I ran PET-OMat-S calculations in UPET for 12 crystals that contain tungsten, and the table gives their longitudinal speed of sound, Poisson's ratio and bulk modulus. The mean atomic mass column is derived from the formulas, not from the calculations.

| crystal | structure | mean atomic mass (u) | longitudinal speed of sound (km/s) | Poisson's ratio | bulk modulus (GPa) |
|---|---|---|---|---|---|
| W3Mo2Si10 | C2/m | 68 | 7.13 | 0.196 | 210.0 |
| WSiGe | Cm | 95 | 5.85 | 0.206 | 185.8 |
| Ta2VW3C6 | Cm | 86 | 6.62 | 0.252 | 329.0 |
| ZrHfW2Si4 | Pm | 94 | 5.48 | 0.284 | 177.2 |
| MgMnW2O8 | P2 | 48 | 5.62 | 0.290 | 128.7 |
| TiCo8W3 | P3m1 | 89 | 5.36 | 0.298 | 217.3 |
| Li4WO4 | I4/m | 31 | 5.06 | 0.314 | 77.5 |
| TaW2Mo | Ama2 | 161 | 4.91 | 0.316 | 245.5 |
| NbWMo2 | Heusler | 117 | 5.67 | 0.316 | 244.7 |
| VWSi | I4mm | 88 | 5.63 | 0.328 | 215.9 |
| TaNb4W2Mo3 | Amm2 | 121 | 5.11 | 0.356 | 216.4 |
| W3SiC4 | P-43m | 78 | 5.30 | 0.410 | 235.1 |

In this set, W3Mo2Si10 has the highest longitudinal speed of sound and TaW2Mo the lowest longitudinal speed of sound, with values of 7.13 km/s and 4.91 km/s. Where the Poisson's ratio is higher, the longitudinal speed of sound is mostly lower. An exception to this is NbWMo2. Its Poisson's ratio (0.316) is higher than that of ZrHfW2Si4 (0.284), yet its longitudinal speed of sound (5.67 km/s) is higher than the 5.48 km/s of ZrHfW2Si4.